### On the change in volume per atom and distance to the site's neighbours of gallium-doped crystals that contain carbon

The table below lists the change in volume per atom and distance to the site's neighbours of 8 gallium-doped crystals that contain carbon, as calculated with PET-OMat-S in UPET.

```
crystal      crystal structure                                                                 defect  change in volume (%)  mean distance to neighbours (Å)
SiC                   wurtzite                                             Ga-doped, cell of 36 atoms                   1.3                             2.02
Si5GeC4                   Imm2                                             Ga-doped, cell of 30 atoms                   1.0                             2.03
Si2GeC                     R3m                                             Ga-doped, cell of 32 atoms                   0.8                             2.15
Na2PdC2                  P-3m1     Ga-doped, −2% biaxial strain in the (0001) plane, cell of 30 atoms                   0.5                             1.84
SiGe2Sn3C6                  Cm                                             Ga-doped, cell of 36 atoms                   0.4                             2.12
HfSiC2                     R3m  Ga-doped, +2.25% biaxial strain in the (0001) plane, cell of 28 atoms                   0.2                             2.20
Ti3Ta3Al2C4               P3m1                                             Ga-doped, cell of 48 atoms                  -0.1                             2.99
Si3GeSnC3                 P3m1                                             Ga-doped, cell of 32 atoms                  -0.4                             2.35
```

The largest change in volume per atom in the table was that of Ga-doped SiC (1.3 %), and the smallest was that of Ga-doped Si3GeSnC3 (-0.4 %). Crystals with a larger change in volume per atom tended to have a smaller distance to the site's neighbours. This tendency did not hold for Ga-doped Si5GeC4 and Ga-doped Na2PdC2. Although Ga-doped Si5GeC4 had the larger change in volume per atom (1.0 % against 0.5 %), its distance to the site's neighbours of 2.03 Å was larger than the 1.84 Å of Ga-doped Na2PdC2.